For 11 crystals that contain selenium, mean nearest-neighbour distance and effective electron mass were calculated with LDA in GPAW and are given in the table.

```json
[
  {"crystal": "Cu2Se", "structure": "Pn-3m", "mean nearest-neighbour distance (Å)": 2.201, "electron mass (mₑ)": 0.242},
  {"crystal": "ZnBeTeSe", "structure": "P3m1", "mean nearest-neighbour distance (Å)": 2.307, "electron mass (mₑ)": 0.147},
  {"crystal": "Mg2AlCuSe4", "structure": "I-42m", "mean nearest-neighbour distance (Å)": 2.426, "electron mass (mₑ)": 0.147},
  {"crystal": "Mg8SeS7", "structure": "P3m1", "mean nearest-neighbour distance (Å)": 2.427, "electron mass (mₑ)": 0.243},
  {"crystal": "MgCdSeS", "structure": "R3m", "mean nearest-neighbour distance (Å)": 2.466, "electron mass (mₑ)": 0.151},
  {"crystal": "Mg4TeSe3", "structure": "P-43m", "mean nearest-neighbour distance (Å)": 2.578, "electron mass (mₑ)": 0.212},
  {"crystal": "MgPbSe2", "structure": "R3m", "mean nearest-neighbour distance (Å)": 2.626, "electron mass (mₑ)": 0.463},
  {"crystal": "K2Li2SeS", "structure": "Imma", "mean nearest-neighbour distance (Å)": 2.721, "electron mass (mₑ)": 0.298},
  {"crystal": "K2Se3", "structure": "Cmc2_1", "mean nearest-neighbour distance (Å)": 2.733, "electron mass (mₑ)": 0.584},
  {"crystal": "ScBiTeSe2", "structure": "R3m", "mean nearest-neighbour distance (Å)": 2.756, "electron mass (mₑ)": 1.036},
  {"crystal": "Y2Se3", "structure": "P-3m1", "mean nearest-neighbour distance (Å)": 2.793, "electron mass (mₑ)": 0.365}
]
```

Although K2Se3 and ScBiTeSe2 were close in mean nearest-neighbour distance (2.733 Å, 2.756 Å), their effective electron mass was not: 0.584 mₑ for K2Se3, 1.036 mₑ for ScBiTeSe2. On the whole, a larger mean nearest-neighbour distance went with a larger effective electron mass in this table. The comparison of Mg2AlCuSe4 with Cu2Se ran the other way. With 2.426 Å against 2.201 Å, Mg2AlCuSe4 had the larger mean nearest-neighbour distance, yet its effective electron mass of 0.147 mₑ was smaller than the 0.242 mₑ of Cu2Se. A further case was recorded for Mg4TeSe3 and Mg8SeS7. Of the two, Mg4TeSe3 had the larger mean nearest-neighbour distance, at 2.578 Å against 2.427 Å. Its effective electron mass, however, was smaller: 0.212 mₑ for Mg4TeSe3 against 0.243 mₑ for Mg8SeS7.